Calculated minimum direct gaps of crystals of space group C2

The values in the table are not measured but calculated: minimum direct gaps for 8 crystals of space group C2, obtained with LDA in VASP. These calculations start from structures that had already been relaxed with r2SCAN. No calculation is needed for the mean atomic mass, which is determined by the formula alone.

| crystal | mean atomic mass (u) | minimum direct gap (eV) |
|---|---|---|
| GeC3O8 | 20 | 4.3 |
| Li4TiCO6 | 15 | 4.1 |
| Si3Ge2SnN8 | 33 | 2.5 |
| Cs2BiSbO4 | 83 | 2.2 |
| KInP2S7 | 40 | 2.0 |
| K2BiSbO4 | 59 | 1.7 |
| Zn3Si2GeP6 | 43 | 0.6 |
| GaIn3Te2Se2 | 103 | 0.2 |

Looking down the minimum direct gap column, the largest value belongs to GeC3O8 (4.3 eV) and the smallest to GaIn3Te2Se2 (0.2 eV). If we order the crystals by mean atomic mass, the minimum direct gap mostly falls along the list. A case that runs against it is Cs2BiSbO4, whose mean atomic mass of 83 u exceeds the 43 u of Zn3Si2GeP6, while its minimum direct gap of 2.2 eV is larger than the value for Zn3Si2GeP6, 0.6 eV. A mean minimum direct gap of 3.1 eV is found for the 4 crystals that contain oxygen, and one of 1.3 eV for the rest.